Listed here are 15 crystals that contain boron with their density and volume per atom, calculated with PBE+SOC in VASP 6.6.1.

```
crystal	density (g/cm³)	volume per atom (Å³)
B2BiAs (P-4m2)	7.33	17.305
B2SbAs (P-4m2)	5.62	16.136
InBPN (P3m1)	5.02	14.116
HfB (rock salt)	11.14	14.110
BAs (zinc blende)	5.10	13.967
YB2 (P6/mmm)	5.06	12.082
GaBPN (P3m1)	4.33	12.021
BP (zinc blende)	2.95	11.746
AlBPN (P3m1)	2.96	11.622
LuB2 (P6/mmm)	9.71	11.201
ZrB2 (P6/mmm)	6.07	10.288
ScB2 (P6/mmm)	3.66	10.068
HfB2 (P6/mmm)	11.14	9.945
B2AsN (P-4m2)	4.74	9.675
TiB2 (P6/mmm)	4.49	8.569
```

The volume per atom ranges from 8.569 Å³ for TiB2 to 17.305 Å³ for B2BiAs. The density shows no clear trend with the volume per atom. We obtain the density as the mean atomic mass over the volume per atom. For masses in u and volumes in Å³, the factor 1.6605 converts the result to g/cm³. Although ScB2 and HfB2 have similar volumes per atom, 10.068 Å³ and 9.945 Å³, their densities of 3.66 g/cm³ and 11.14 g/cm³ are clearly different. Averaged over the 4 crystals that contain arsenic, the volume per atom is 14.271 Å³. The other crystals average 11.433 Å³. Going down the group, the volume per atom grows step by step: AlBPN 11.622 Å³, GaBPN 12.021 Å³, InBPN 14.116 Å³.